**Calculated effective electron mass, band gap and effective hole mass of crystals that contain arsenic**

Here 6 crystals that contain arsenic are set out with their effective electron mass, band gap and effective hole mass. None of these figures is measured: each was computed with PBEsol+SOC in GPAW 26.7.0. Before these calculations were made, each structure was relaxed using r2SCAN.

| crystal | structure | electron mass (mₑ) | band gap (eV) | hole mass (mₑ) |
|---|---|---|---|---|
| Ga2AsP | R3m | 0.082 | 0.890 | 0.134 |
| Ga4As3P | Amm2 | 0.047 | 0.638 | 0.106 |
| Ga2BSbAs2 | P3m1 | 0.195 | 0.569 | 0.109 |
| GaBSbAs | R3m | 0.299 | 0.460 | 0.130 |
| AlGaInAs3 | Imm2 | 0.034 | 0.346 | 0.068 |
| GaBAs2 | P-4m2 | 0.248 | 0.332 | 0.148 |

Crystals with a larger effective electron mass tend, on the whole, to have a larger effective hole mass as well. This does not hold for every pair. Although the effective electron mass of Ga2BSbAs2 (0.195 mₑ) is larger than that of Ga2AsP (0.082 mₑ), the effective hole mass of Ga2BSbAs2 is smaller: 0.109 mₑ against 0.134 mₑ. Taking the 3 crystals that contain boron on their own, we find a mean effective electron mass of 0.247 mₑ. For the remainder the mean is 0.054 mₑ. We cannot tell from such calculations whether every crystal here can be made, and some are known only on paper.